Computed ionisation energy, electron affinity and band gap of selected sheets that contain fluorine

The table lists the ionisation energy, electron affinity and band gap of 11 sheets that contain fluorine. All values were calculated with r2SCAN in VASP.

\begin{tabular}{lrrr}
\hline
crystal & ionisation energy (eV) & electron affinity (eV) & band gap (eV) \\
\hline
InF & 5.1 & 3.0 & 2.128 \\
CsF & 5.4 & 0.3 & 5.124 \\
RbF & 5.9 & 0.4 & 5.536 \\
TlF & 6.1 & 2.0 & 4.079 \\
MnF2 & 6.1 & 3.1 & 3.085 \\
KF & 6.3 & 0.4 & 5.934 \\
BiOF & 7.2 & 2.9 & 4.273 \\
PbBrF & 7.5 & 4.0 & 3.490 \\
PbClF & 7.6 & 3.6 & 3.950 \\
MnSb2F12 & 8.6 & 5.8 & 2.820 \\
CdF2 & 9.1 & 4.6 & 4.572 \\
\hline
\end{tabular}

Crystals with a larger electron affinity mostly have a higher ionisation energy as well. InF and KF go against this tendency. InF has the larger electron affinity, 3.0 eV against 0.4 eV. Yet its ionisation energy is lower, 5.1 eV against 6.3 eV. The tendency also fails for MnF2 relative to BiOF. Here MnF2 is the crystal with the larger electron affinity, 3.1 eV as opposed to 2.9 eV. Its ionisation energy, however, is lower than that of BiOF, with 6.1 eV as opposed to 7.2 eV.